**Exercise: comparing maximum shift of a host atom, density of states near the Fermi level and outward shift of the neighbours across point defects in crystals that contain hafnium**

The table below lists the maximum shift of a host atom, density of states near the Fermi level and outward shift of the neighbours of 9 point defects in crystals that contain hafnium, all calculated with PBE+D3(BJ) in the unnamed code.

```json
[
  {"crystal": "HfTiTe4", "crystal structure": "P-3m1", "defect": "Ti-on-Te antisite (next to 3 Hf), cell of 24 atoms", "max. shift of a host atom (Å)": 0.21, "DOS within 0.4 eV of the Fermi level (states/eV per atom)": 0.618, "mean outward shift of neighbours (Å)": -0.15},
  {"crystal": "Hf3SnSe8", "crystal structure": "P-3m1", "defect": "Hf vacancy, cell of 35 atoms", "max. shift of a host atom (Å)": 0.27, "DOS within 0.4 eV of the Fermi level (states/eV per atom)": 0.428, "mean outward shift of neighbours (Å)": -0.05},
  {"crystal": "HfNbS4", "crystal structure": "P-3m1", "defect": "S vacancy (next to 3 Hf), cell of 23 atoms", "max. shift of a host atom (Å)": 0.03, "DOS within 0.4 eV of the Fermi level (states/eV per atom)": 0.518, "mean outward shift of neighbours (Å)": 0.01},
  {"crystal": "ZrHf2Te3Se3", "crystal structure": "P3m1", "defect": "Zr vacancy, cell of 35 atoms", "max. shift of a host atom (Å)": 0.38, "DOS within 0.4 eV of the Fermi level (states/eV per atom)": 0.275, "mean outward shift of neighbours (Å)": 0.06},
  {"crystal": "HfTeS", "crystal structure": "P3m1", "defect": "Te-on-S antisite (site 3 of 4), cell of 36 atoms", "max. shift of a host atom (Å)": 0.16, "DOS within 0.4 eV of the Fermi level (states/eV per atom)": 0.260, "mean outward shift of neighbours (Å)": 0.13},
  {"crystal": "HfTaTeSe3", "crystal structure": "Pm", "defect": "Se vacancy (site 3 of 6), cell of 23 atoms", "max. shift of a host atom (Å)": 0.43, "DOS within 0.4 eV of the Fermi level (states/eV per atom)": 0.458, "mean outward shift of neighbours (Å)": 0.33},
  {"crystal": "Hf2TeSe2S", "crystal structure": "Pm", "defect": "Se vacancy (site 1 of 2), cell of 23 atoms", "max. shift of a host atom (Å)": 0.35, "DOS within 0.4 eV of the Fermi level (states/eV per atom)": 0.317, "mean outward shift of neighbours (Å)": 0.34},
  {"crystal": "HfSnSe2S2", "crystal structure": "P2/m", "defect": "S vacancy, +0.5% biaxial strain in the (100) plane, cell of 23 atoms", "max. shift of a host atom (Å)": 0.42, "DOS within 0.4 eV of the Fermi level (states/eV per atom)": 0.173, "mean outward shift of neighbours (Å)": 0.36},
  {"crystal": "Hf3TaTeSe7", "crystal structure": "P3m1", "defect": "Se vacancy (site 2 of 7), cell of 35 atoms", "max. shift of a host atom (Å)": 0.44, "DOS within 0.4 eV of the Fermi level (states/eV per atom)": 0.292, "mean outward shift of neighbours (Å)": 0.40}
]
```

As a rule, the maximum shift of a host atom and the outward shift of the neighbours rise together here, although the rule need not hold for every pair. Not every pair follows this. Although the Ti-on-Te antisite in HfTiTe4 has a larger maximum shift of a host atom than the S vacancy in HfNbS4 (0.21 Å against 0.03 Å), its outward shift of the neighbours is smaller (−0.15 Å against 0.01 Å). In this set, no crystal has an outward shift of the neighbours above that of the Se vacancy in Hf3TaTeSe7 (0.40 Å), and none has one below that of the Ti-on-Te antisite in HfTiTe4 (−0.15 Å).